The refractive index, heat capacity at 300 K and birefringence of 13 crystals of space group R-3m were obtained from PBEsol calculations performed with VASP and are collected in the table.

```json
[
  {"crystal": "ScAlN2", "long-wavelength refractive index": 2.8, "isobaric heat capacity at 300 K (J/(K·mol of atoms))": 18.04, "birefringence, extraordinary less ordinary index": -0.023},
  {"crystal": "InAlN2", "long-wavelength refractive index": 2.7, "isobaric heat capacity at 300 K (J/(K·mol of atoms))": 19.59, "birefringence, extraordinary less ordinary index": 0.128},
  {"crystal": "RbYTe2", "long-wavelength refractive index": 2.6, "isobaric heat capacity at 300 K (J/(K·mol of atoms))": 24.96, "birefringence, extraordinary less ordinary index": -0.442},
  {"crystal": "KLaTe2", "long-wavelength refractive index": 2.5, "isobaric heat capacity at 300 K (J/(K·mol of atoms))": 25.03, "birefringence, extraordinary less ordinary index": -0.428},
  {"crystal": "NaInS2", "long-wavelength refractive index": 2.5, "isobaric heat capacity at 300 K (J/(K·mol of atoms))": 23.89, "birefringence, extraordinary less ordinary index": -0.361},
  {"crystal": "AlAgO2", "long-wavelength refractive index": 2.4, "isobaric heat capacity at 300 K (J/(K·mol of atoms))": 18.56, "birefringence, extraordinary less ordinary index": -0.172},
  {"crystal": "RbYS2", "long-wavelength refractive index": 2.2, "isobaric heat capacity at 300 K (J/(K·mol of atoms))": 23.89, "birefringence, extraordinary less ordinary index": -0.247},
  {"crystal": "CaHgO2", "long-wavelength refractive index": 2.1, "isobaric heat capacity at 300 K (J/(K·mol of atoms))": 21.03, "birefringence, extraordinary less ordinary index": 0.319},
  {"crystal": "Ba2CuIO2", "long-wavelength refractive index": 2.1, "isobaric heat capacity at 300 K (J/(K·mol of atoms))": 22.77, "birefringence, extraordinary less ordinary index": -0.042},
  {"crystal": "Ba2CuClO2", "long-wavelength refractive index": 1.9, "isobaric heat capacity at 300 K (J/(K·mol of atoms))": 22.60, "birefringence, extraordinary less ordinary index": -0.091},
  {"crystal": "KYO2", "long-wavelength refractive index": 1.9, "isobaric heat capacity at 300 K (J/(K·mol of atoms))": 21.86, "birefringence, extraordinary less ordinary index": -0.151},
  {"crystal": "LuOF", "long-wavelength refractive index": 1.9, "isobaric heat capacity at 300 K (J/(K·mol of atoms))": 21.17, "birefringence, extraordinary less ordinary index": -0.059},
  {"crystal": "CaCN2", "long-wavelength refractive index": 1.9, "isobaric heat capacity at 300 K (J/(K·mol of atoms))": 17.23, "birefringence, extraordinary less ordinary index": 0.511}
]
```

The heat capacity at 300 K ranges from 17.23 J/(K·mol of atoms) for CaCN2 to 25.03 J/(K·mol of atoms) for KLaTe2. Crystals with a higher heat capacity at 300 K tend to have a lower birefringence. Ba2CuIO2 goes against this: its heat capacity at 300 K is higher than that of AlAgO2 (22.77 J/(K·mol of atoms) against 18.56 J/(K·mol of atoms)), yet its birefringence is higher (-0.042 against -0.172).